Calculated effective hole mass and density of crystals that contain strontium

Listed here are 16 crystals that contain strontium together with their effective hole mass and density, which were computed with r2SCAN+D3(BJ) using the unnamed plane-wave code.

\begin{tabular}{lrrr}
\hline
crystal & structure & hole mass (mₑ) & density (g/cm³) \\
\hline
BaSrHf2O6 & Pmc2\_1 & 1.3 & 8.001 \\
BaSrHf2O6 & Cmmm & 1.6 & 7.978 \\
SrPtTeO6 & P312 & 3.1 & 6.640 \\
SrAgBiSe3 & P2\_1/m & 0.8 & 6.604 \\
SrZrAl2O6 & P4/mmm & 0.8 & 5.510 \\
Ba3SrO8 & Immm & 2.8 & 5.501 \\
BaSr5O6 & P-62m & 0.9 & 5.374 \\
SrZrTeO2 & P4/mmm & 1.9 & 5.337 \\
BaSrZn2S2O2 & Amm2 & 0.7 & 5.142 \\
Sr2SiGeN4 & I-4 & 1.3 & 5.091 \\
BaSr3O8 & Immm & 2.5 & 5.052 \\
SrTiO3 & P6\_3/mmc & 1.5 & 4.991 \\
SrZnSO & Cmcm & 0.7 & 4.832 \\
Sr4CaO5 & I4/m & 0.9 & 4.793 \\
Sr5TeSe4 & I4/m & 0.5 & 4.624 \\
Sr6GaN5 & P6\_3/mcm & 2.0 & 4.478 \\
\hline
\end{tabular}

The density is highest for BaSrHf2O6 (Pmc2_1), at 8.001 g/cm³, and lowest for Sr6GaN5, at 4.478 g/cm³. The effective hole mass and the density show no clear relation to each other in this table.